Crystals that contain selenium: volume per atom and density

The table lists volume per atom and density for 9 crystals that contain selenium. All values were calculated at the PBE level with VASP 6.6.1.

| crystal | volume per atom (Å³) | density (g/cm³) |
|---|---|---|
| BeSe (rock salt) | 14.9 | 4.908 |
| Mg3SeO (Pm-3m) | 17.4 | 3.208 |
| ZnBeSe (P3m1) | 17.5 | 4.856 |
| VSeS3 (cubic perovskite) | 18.9 | 3.969 |
| ZrGa2Se2 (P6/mmm) | 23.2 | 5.558 |
| NbSnSe4 (P-3m1) | 25.4 | 5.752 |
| SbSe3 (I4/mmm) | 26.3 | 5.662 |
| Pb3Te2Se (I4/mmm) | 33.7 | 7.846 |
| Pb2Se (F-43m) | 33.8 | 8.075 |

The highest density in the table belongs to Pb2Se, at 8.075 g/cm³. The lowest belongs to Mg3SeO, at 3.208 g/cm³. A larger volume per atom mostly goes with a higher density here. VSeS3 breaks the pattern when set beside BeSe. Its volume per atom is larger (18.9 Å³ against 14.9 Å³). Its density, however, is lower (3.969 g/cm³ against 4.908 g/cm³). The density of a crystal is its mean atomic mass over its volume per atom. Take the mass in u and the volume in Å³. Then a factor of 1.6605 gives g/cm³.